This table contains calculated values of the density of states near the Fermi level and mean nearest-neighbour distance for 8 films with (11-20) faces that contain platinum. The calculations were made with PBEsol in VASP 6.6.1.

| crystal | crystal structure | film | DOS within 0.2 eV of the Fermi level (states/eV per atom) | mean nearest-neighbour distance (Å) |
|---|---|---|---|---|
| PdPt(11-20) | R-3m | 6.9 Å | 1.82 | 2.6372 |
| PtRu(11-20) | WC type | 8.2 Å | 1.42 | 2.5764 |
| FeNiPt(11-20) | P3m1 | 5.3 Å | 1.13 | 2.4120 |
| AuPt(11-20) | R-3m | 8.4 Å | 1.00 | 2.7025 |
| PtTe(11-20) | R-3m | 4.0 Å | 0.67 | 2.4839 |
| PtTeSe(11-20) | P3m1 | 7.9 Å | 0.67 | 2.5095 |
| PtSn(11-20) | NiAs type | 8.2 Å | 0.60 | 2.6726 |
| Al2NiCuPt(11-20) | P3m1 | 6.1 Å | 0.45 | 2.4313 |

AuPt(11-20) has the largest mean nearest-neighbour distance of the table, 2.7025 Å, and FeNiPt(11-20) the smallest, 2.4120 Å. For these crystals, the density of states near the Fermi level shows no clear dependence on the mean nearest-neighbour distance.